Distance to the site's neighbours and density of states near the Fermi level of phosphorus-doped crystals

Below are calculated distance to the site's neighbours and density of states near the Fermi level for 11 phosphorus-doped crystals. Method: PBEsol, program: unnamed code.

| crystal | crystal structure | defect | mean distance to neighbours (Å) | DOS within 0.4 eV of the Fermi level (states/eV per atom) |
|---|---|---|---|---|
| ZrAs | P6_3/mmc | P-doped, cell of 32 atoms | 2.5554 | 0.323 |
| HfTa2C3 | I4/mmm | P-doped, cell of 30 atoms | 2.3976 | 0.308 |
| Sc3InN | Pm-3m | P-doped, cell of 40 atoms | 2.3883 | 0.469 |
| Ni2SeS | P-6m2 | P-doped, cell of 36 atoms | 2.3128 | 0.673 |
| CuAsS | Pnma | P-doped, cell of 48 atoms | 2.2938 | 0.107 |
| Mg6ZnCrO8 | P4/mmm | P-doped, cell of 32 atoms | 2.2877 | 0.041 |
| Si3GeC2 | Cmc2_1 | P-doped, cell of 24 atoms | 2.2724 | 0.185 |
| NbSi4C5 | Imm2 | P-doped, cell of 50 atoms | 2.2051 | 0.233 |
| RuO2 | P4_2/mnm | P-doped, cell of 24 atoms | 2.1422 | 0.638 |
| YB6 | Pm-3m | P-doped, cell of 56 atoms | 1.8840 | 0.138 |
| RuO3 | P6_322 | P-doped, cell of 24 atoms | 1.6068 | 0.495 |

P-doped ZrAs has the largest distance to the site's neighbours in the table at 2.5554 Å, and P-doped RuO3 the smallest at 1.6068 Å. Sorting by distance to the site's neighbours tells little about density of states near the Fermi level. The two look unrelated in this set. 3 of the crystals contain oxygen. Their distance to the site's neighbours averages 2.0122 Å, while the others come to 2.2887 Å.